Ionisation energy and band gap of films that contain arsenic: calculated values

Please find below the ionisation energy and band gap of 15 films that contain arsenic, which I calculated with PBEsol in VASP.

| crystal | crystal structure | film | ionisation energy (eV) | band gap (eV) |
|---|---|---|---|---|
| NaZnAs(100) | P4/nmm | 10.3 Å | 3.700 | 0.2 |
| Ga3Sb2As(100) | I-4m2 | 10.6 Å | 4.532 | 0.4 |
| B3BiSbAs(11-20) | P3m1 | 7.3 Å | 4.634 | 0.1 |
| B10As2P3N5(11-20) | – | 7 Å, As at the surface | 4.848 | 0.2 |
| GaIn4As4P(100) | I-4m2 | 8.4 Å | 4.934 | 0.9 |
| B3SbAs2(11-20) | P3m1 | 7.0 Å | 5.039 | 0.3 |
| BAs(110) | zinc blende | 21.9 Å | 5.061 | 0.2 |
| AlGa4As3P2(100) | I-4m2 | 7.9 Å | 5.174 | 1.0 |
| Ga2InAs3(11-20) | P3m1 | 4.1 Å | 5.211 | 1.5 |
| Sb4AsPS4(010) | Cm | 7.9 Å | 5.230 | 0.3 |
| Al5Sb3As2(11-20) | – | 11 Å, As at the surface | 5.235 | 1.2 |
| GaInAs2(11-20) | P3m1 | 6.2 Å | 5.249 | 0.8 |
| Al2GaAs3(100) | I-4m2 | 8.0 Å | 5.255 | 1.0 |
| LiInAsCl(11-20) | R3m | 4.2 Å | 5.395 | 2.1 |
| AlGa2AsP2(010) | Cm | 3.9 Å | 5.595 | 1.8 |

The ionisation energy ranges from 3.700 eV for NaZnAs(100) to 5.595 eV for AlGa2AsP2(010). There is a general tendency for the band gap to be larger where the ionisation energy is higher. This does not hold for BAs(110) and Ga3Sb2As(100). The ionisation energy of BAs(110) is higher, at 5.061 eV against 4.532 eV, but its band gap is smaller, at 0.2 eV against 0.4 eV. The tendency does not hold for Sb4AsPS4(010) and GaIn4As4P(100) either. Of these two, Sb4AsPS4(010) has the higher ionisation energy (5.230 eV versus 4.934 eV), and yet its band gap of 0.3 eV is smaller than that of GaIn4As4P(100), which is 0.9 eV. The mean ionisation energy is 5.315 eV for the 4 crystals that contain aluminium, against 4.894 eV for the rest. For Sb4AsPS4(010) and Al5Sb3As2(11-20), the ionisation energy hardly differs (5.230 eV against 5.235 eV), while the band gap differs clearly (0.3 eV against 1.2 eV).